Minimum direct gap, Poisson's ratio, longitudinal speed of sound and Debye temperature of crystals that contain lead from calculation

The minimum direct gap, Poisson's ratio, longitudinal speed of sound and Debye temperature in this table belong to 8 crystals that contain lead and result from calculations with r2SCAN in VASP.

```
crystal           structure  minimum direct gap (eV)  Poisson's ratio  longitudinal speed of sound (km/s)  elastic Debye temperature (K)
SnPbO3                  R-3                      3.7            0.237                                3.04                          228.2
MgAl4PbO8             F-43m                      3.4            0.383                                6.89                          458.2
CsPbI3                 Pnma                      2.9            0.287                                2.02                          102.0
LaAlPbO4               I4mm                      2.8            0.342                                5.38                          376.2
PbGeO3     cubic perovskite                      1.9            0.243                                6.26                          537.1
Cd3PbTe4              P-43m                      1.7            0.447                                2.69                           83.6
Pb3TeSeS               P3m1                      0.8            0.260                                3.33                          201.7
SnPb3Se4               Cmmm                      0.2            0.257                                3.49                          214.9
```

- Of all entries, PbGeO3 shows the highest Debye temperature (537.1 K) and Cd3PbTe4 the lowest (83.6 K).
- You can see a tendency for the Debye temperature to be higher where the longitudinal speed of sound is higher.
- Compare MgAl4PbO8 and PbGeO3: the longitudinal speed of sound is 6.89 km/s for MgAl4PbO8 and 6.26 km/s for PbGeO3, while the Debye temperature is 458.2 K and 537.1 K. So MgAl4PbO8 has the higher longitudinal speed of sound but a lower Debye temperature.
- Split the table into the 4 crystals that contain oxygen and the rest. The mean Debye temperature is 399.9 K in the first group and 150.6 K in the second.